The following table holds 9 crystals that contain sulfur together with their longitudinal speed of sound and volume per atom, all calculated by me with PBE in the unnamed code.

```
crystal      structure  longitudinal speed of sound (km/s)  volume per atom (Å³)
Zr2TeSO2          P2_1                                5.29                17.354
LuSc3S4          Pm-3m                                5.84                18.271
MgZnCd2S2O2       Amm2                                4.63                19.585
Lu3InS4          Pm-3m                                4.03                20.889
NaLi2Bi3S6        C2/m                                3.68                22.721
PtSnSe2S2         Imm2                                3.42                24.711
Sn4Te2SeS5          Cm                                3.33                27.559
CdHgTeS          P-4m2                                3.07                31.245
Cd6Te3Se2S          Cm                                3.30                32.164
```

Among these crystals, the longitudinal speed of sound of LuSc3S4 is highest, at 5.84 km/s, while that of CdHgTeS is lowest, at 3.07 km/s. The longitudinal speed of sound and the volume per atom tend to move in opposite directions: where the longitudinal speed of sound is higher, the volume per atom is mostly smaller. I note an exception in LuSc3S4 and Zr2TeSO2: LuSc3S4 has the higher longitudinal speed of sound (5.84 km/s, against 5.29 km/s for Zr2TeSO2), while its volume per atom of 18.271 Å³ is larger than the 17.354 Å³ of Zr2TeSO2.